## Calculated maximum gap near the Fermi level and maximum atomic spin moment of point defects in crystals that contain hafnium

The table lists the maximum gap near the Fermi level and maximum atomic spin moment of 17 point defects in crystals that contain hafnium, calculated with HSE06@PBE in GPAW 26.7.0. The crystal structures were relaxed beforehand with PBE.

```
crystal,crystal structure,defect,max. gap near the Fermi level (eV),max. spin moment of an atom (μB)
HfSnS4,I-4,"Mo-doped, cell of 30 atoms",1.358,1.295
Hf2SiGeO8,I-4,"Nb-doped, cell of 24 atoms",3.028,0.747
ZrHfGe2O8,I-4,"Nb-doped, cell of 24 atoms",3.882,0.650
Sr2Hf7O16,R-3,"Nb-doped, cell of 25 atoms",4.248,0.650
HfO2,P4_2/nmc,"Hf vacancy, cell of 23 atoms",3.605,0.412
ZrHfO4,P-4m2,"Zr vacancy, +2.4% biaxial strain in the (001) plane, cell of 23 atoms",3.812,0.398
HfSnO4,Cmmm,"N-doped, cell of 24 atoms",2.762,0.278
HfSn3O8,Pmmm,"P-doped, cell of 24 atoms",1.262,0.271
Li8HfO6,R-3,16.7% N,3.540,0.262
HfGe5N8,Pm,"C-doped, cell of 28 atoms",2.020,0.252
Zr3HfO8,Pmm2,"N-doped, cell of 24 atoms",3.118,0.230
ZrHf3O8,Pmm2,"N-doped, cell of 24 atoms",3.274,0.227
MgHfAl2O6,Imm2,"Bi-doped, cell of 40 atoms",3.463,0.216
MgHf2ZnO6,R3,"Mg vacancy, cell of 39 atoms",4.850,0.201
Zr3Hf3N4O6,Cm,"C-doped, cell of 32 atoms",2.500,0.172
HfGeO4,P6_3mc,"Bi-doped, cell of 36 atoms",3.347,0.152
ZrHfSi2O8,I-4m2,"B-doped, cell of 48 atoms",5.502,0.128
```

With 1.295 μB, the maximum atomic spin moment of Mo-doped HfSnS4 is the largest in the table. The maximum atomic spin moment of B-doped ZrHfSi2O8, 0.128 μB, is the smallest. Sorting the crystals by maximum gap near the Fermi level leaves the maximum atomic spin moment without any clear order, so the two appear unrelated in this set. A mean maximum atomic spin moment of 0.615 μB is found for the 3 crystals that contain tin, against 0.336 μB for the remaining ones.